# Change in volume per atom, substitution energy and distance to the site's neighbours for a set of point defects in crystals that contain indium

For this exercise I calculated the change in volume per atom, substitution energy and distance to the site's neighbours of 9 point defects in crystals that contain indium with PET-MAD-S 1.6, running UPET, and collected the results in the table below.

| crystal | crystal structure | defect | change in volume (%) | substitution energy (eV) | mean distance to neighbours (Å) |
|---|---|---|---|---|---|
| Al3In2As3P2 | R3m | S-doped, cell of 30 atoms | 0.16 | −0.21 | 2.513 |
| In4SbAs2P | P3m1 | Sn-doped, cell of 32 atoms | 1.90 | 1.22 | 2.735 |
| LiInAg2 | Heusler | Lu-doped, cell of 32 atoms | 2.17 | −0.03 | 3.041 |
| Ti4AlInC2 | P-6m2 | N-doped, cell of 32 atoms | −0.72 | −1.98 | 2.104 |
| In2Pt8As | P4/mmm | Ga-doped, cell of 44 atoms | −0.67 | 0.06 | 2.797 |
| Al2InP3 | P3m1 | Sn-doped, −2.4% biaxial strain in the (0001) plane, cell of 24 atoms | 0.01 | 0.72 | 2.476 |
| Ga2InAs3 | Cm | Te-doped, +0.8% biaxial strain in the (10-10) plane, cell of 24 atoms | 1.70 | 0.15 | 2.718 |
| Al2GaInSb4 | Amm2 | Sn-doped, cell of 32 atoms | 1.35 | 0.51 | 2.852 |
| InSnO4 | I-4m2 | Ge-doped, cell of 30 atoms | −2.52 | 0.15 | 1.896 |

As a rule, where the change in volume per atom is larger, the distance to the site's neighbours is larger too. There are exceptions, such as S-doped Al3In2As3P2 and Ga-doped In2Pt8As: S-doped Al3In2As3P2 has the larger change in volume per atom (0.16 % against −0.67 %), yet its distance to the site's neighbours is smaller (2.513 Å against 2.797 Å). The largest distance to the site's neighbours in the table belongs to Lu-doped LiInAg2 (3.041 Å), the smallest to Ge-doped InSnO4 (1.896 Å). For the defect energies, the defects are neutral and any atom added or removed is exchanged with its pure element.